In a series of SIESTA 5.4.2 calculations with PBE, the elastic constant C13, Fermi velocity and volume per atom were determined for 14 crystals of two elements, and the table summarizes the outcome.

| crystal | structure | C13 (GPa) | mean Fermi velocity (×10⁵ m/s) | volume per atom (Å³) |
|---|---|---|---|---|
| TiH2 | I4/mmm | 121.31 | 2.276 | 7.2 |
| ZrH2 | I4/mmm | 109.21 | 4.436 | 9.2 |
| HfN | NiAs type | 116.34 | 5.736 | 11.8 |
| NiS | NiAs type | 103.38 | 3.311 | 13.5 |
| TiCu | WC type | 73.38 | 2.740 | 14.5 |
| Al3Cu | P-3m1 | 70.75 | 10.059 | 15.1 |
| Al3Mo | I4/mmm | 78.77 | 2.989 | 15.3 |
| Al2Mo | I4/mmm | 105.45 | 3.023 | 15.5 |
| Ta2Mo | P-3m1 | 182.32 | 4.542 | 17.4 |
| Li2Ag | R3m | 14.32 | 8.881 | 17.5 |
| ZnCd2 | I4/mmm | 45.84 | 13.490 | 19.9 |
| ZrHf | R-3m | 62.84 | 4.468 | 22.9 |
| AuHg | NiAs type | 64.57 | 12.006 | 23.4 |
| Li2La | P6/mmm | 11.25 | 3.631 | 26.8 |

Crystals with a higher elastic constant C13 tend to have a smaller volume per atom, although the trend is not strict. One pair that departs from this trend is Ta2Mo and NiS. Although the elastic constant C13 of Ta2Mo is higher (182.32 GPa compared with 103.38 GPa), its volume per atom of 17.4 Å³ is larger than the 13.5 Å³ found for NiS. For the 3 crystals that contain molybdenum, the mean elastic constant C13 is 122.18 GPa, and for all other crystals in the table it is 72.11 GPa. The elastic constant C13 spans a range from 11.25 GPa for Li2La up to 182.32 GPa for Ta2Mo.